Calculated minimum direct gap and ionisation energy of films that contain chlorine

In VASP 6.6.1, with LAK, the minimum direct gap and ionisation energy were calculated for 7 films that contain chlorine, and the table reports the results. The crystal structures had been relaxed with PBEsol before these calculations.

```
crystal         crystal structure                    film  minimum direct gap (eV)  ionisation energy (eV)
AgBi2S3Cl(010)             P2_1/m                   6.0 Å                    1.316                    5.58
Mg2AsCl(11-20)                R3m                   8.7 Å                    1.471                    5.51
Li4PCl(11-20)                R-3m                  10.5 Å                    1.663                    4.26
Sr2ICl3(010)                    –  13 Å, I at the surface                    4.225                    6.94
Cs2BrCl(11-20)               R-3m                   7.5 Å                    4.320                    5.58
NaCl(110)               rock salt                  11.9 Å                    5.147                    6.68
CsHClF(010)                  Ima2                  10.3 Å                    5.555                    7.05
```

The ionisation energy ranges from 4.26 eV for Li4PCl(11-20) to 7.05 eV for CsHClF(010). In general, a larger minimum direct gap goes with a higher ionisation energy in this table. An exception is Li4PCl(11-20) against AgBi2S3Cl(010): Li4PCl(11-20) has the larger minimum direct gap of the two (1.663 eV against 1.316 eV), yet its ionisation energy of 4.26 eV is lower than that of AgBi2S3Cl(010) (5.58 eV).